**Computed densities of states near the Fermi level of selected crystals that contain tellurium**

We calculated the densities of states near the Fermi level of 6 crystals that contain tellurium with mBEEF, using VASP 6.6.1. The table shows the results. The calculations used crystal structures that had been relaxed beforehand with r2SCAN+rVV10. The mean atomic mass was not calculated with the method above. It follows from the chemical formula.

\begin{tabular}{lrr}
\hline
crystal & mean atomic mass (u) & DOS within 0.2 eV of the Fermi level (states/eV per atom) \\
\hline
TaPt2Te3Se3 (P3m1) & 132.31 & 0.41 \\
Sn2Te (Cmcm) & 121.67 & 0.10 \\
TiPt2Te3Se3 (P3m1) & 117.53 & 0.33 \\
MnGeTe3 (R-3) & 102.07 & 0.37 \\
Ge2Te (Cmcm) & 90.95 & 0.10 \\
Si2Te (Cmcm) & 61.26 & 0.05 \\
\hline
\end{tabular}

The density of states near the Fermi level ranges from 0.05 states/eV per atom for Si2Te to 0.41 states/eV per atom for TaPt2Te3Se3. As a tendency, the mean atomic mass increases with the density of states near the Fermi level, so crystals with a higher density of states near the Fermi level mostly show a higher mean atomic mass. An exception is MnGeTe3, whose density of states near the Fermi level of 0.37 states/eV per atom is higher than that of Sn2Te (0.10 states/eV per atom), while its mean atomic mass, 102.07 u, is lower than that of Sn2Te, 121.67 u.